**The band gaps of crystals that contain indium**

For 8 crystals that contain indium, the band gaps were calculated with PBE using GPAW, and the results are given in the following table. Relaxation of the crystal structures had been carried out beforehand with PBEsol. The mean atomic mass given in the table was not a result of the calculations but followed from the chemical formula.

| crystal | structure | mean atomic mass (u) | band gap (eV) |
|---|---|---|---|
| GaInBP3 | P3m1 | 48.05 | 0.24 |
| GaInO3 | R32 | 46.51 | 1.67 |
| Al3InSb4 | Amm2 | 85.35 | 0.88 |
| ScInCu2 | Heusler | 71.72 | 0.00 |
| In3SbAs2 | P3m1 | 102.68 | 0.00 |
| Ga2InP3 | Imm2 | 57.86 | 1.35 |
| GaInS3 | C2/m | 56.14 | 0.29 |
| In2Bi | P6_3/mmc | 146.21 | 0.00 |

A mean band gap of 0.89 eV was found for the 4 crystals that contain gallium, against 0.22 eV for the rest. The table showed a tendency for the band gap to be smaller in crystals where the mean atomic mass was higher. This tendency did not hold for Al3InSb4 and GaInBP3. Although Al3InSb4 had the higher mean atomic mass (85.35 u against 48.05 u), its band gap of 0.88 eV was larger than the 0.24 eV of GaInBP3.